Using LDA in SIESTA, we computed the mean nearest-neighbour distance and formation energy of 9 crystals of space group P2/m. The table summarizes these results.

| crystal | mean nearest-neighbour distance (Å) | formation energy (eV/atom) |
|---|---|---|
| Au3SnSb | 2.7759 | 0.0576 |
| NbPt3Se8 | 2.5336 | -0.4027 |
| ZrTiTe4 | 2.7786 | -0.8146 |
| GeSnSe4 | 2.6422 | -0.2484 |
| WSnSe4 | 2.5615 | -0.2846 |
| WPbSe4 | 2.5787 | -0.2408 |
| WGeSe4 | 2.5312 | -0.2398 |
| Fe2NiPt | 2.5315 | -0.0210 |
| Ta3WO8 | 1.9831 | -2.8559 |

Among these crystals, the formation energy is highest for Au3SnSb (0.0576 eV/atom). It is lowest for Ta3WO8 (-2.8559 eV/atom). No systematic dependence of the formation energy on the mean nearest-neighbour distance appears in these data. The formation energy varies without a steady direction in WGeSe4 -0.2398 eV/atom, WSnSe4 -0.2846 eV/atom, WPbSe4 -0.2408 eV/atom, where one element goes down its group.